**The mean nearest-neighbour distance and effective hole mass of crystals that contain cadmium**

Using the unnamed code at the r2SCAN level, we obtain the mean nearest-neighbour distance and effective hole mass for 12 crystals that contain cadmium. The table below summarizes them.

| crystal | structure | mean nearest-neighbour distance (Å) | hole mass (mₑ) |
|---|---|---|---|
| Zn3CdSe2S2 | P3m1 | 2.4150 | 0.4 |
| Cd2TeSe | P-4m2 | 2.7172 | 0.2 |
| AlInCd2O5 | P6_3/mmc | 2.0419 | 3.6 |
| Zn4Cd8Te4Se5S3 | P1 | 2.5371 | 0.3 |
| HfCd2SnO6 | R3 | 2.0847 | 2.5 |
| Cd2Sb2O7 | C2/m | 1.9522 | 2.1 |
| Cd6TeSe3S2 | P2 | 2.6303 | 0.5 |
| CaCdBi4O12 | Pm | 2.1161 | 2.2 |
| CsLiCdF4 | P4/mmm | 2.3421 | 1.5 |
| Zn2CdHgS4 | R3m | 2.4026 | 0.4 |
| MgCd4Te5 | R3m | 2.8268 | 0.3 |
| Zn2CdTe3 | P6_3mc | 2.6800 | 0.3 |

- The effective hole mass spans a range from 0.2 mₑ for Cd2TeSe to 3.6 mₑ for AlInCd2O5.
- As a rule, though not without exception, the crystals with the larger mean nearest-neighbour distance show the smaller effective hole mass.
- HfCd2SnO6 and Cd2Sb2O7 depart from the trend. With a mean nearest-neighbour distance of 2.0847 Å, HfCd2SnO6 exceeds Cd2Sb2O7 (1.9522 Å), yet the effective hole mass of HfCd2SnO6, 2.5 mₑ, is larger than that of Cd2Sb2O7, 2.1 mₑ.
- Averaged over the 4 crystals that contain oxygen, the effective hole mass is 2.6 mₑ. For the rest of the table it is 0.5 mₑ.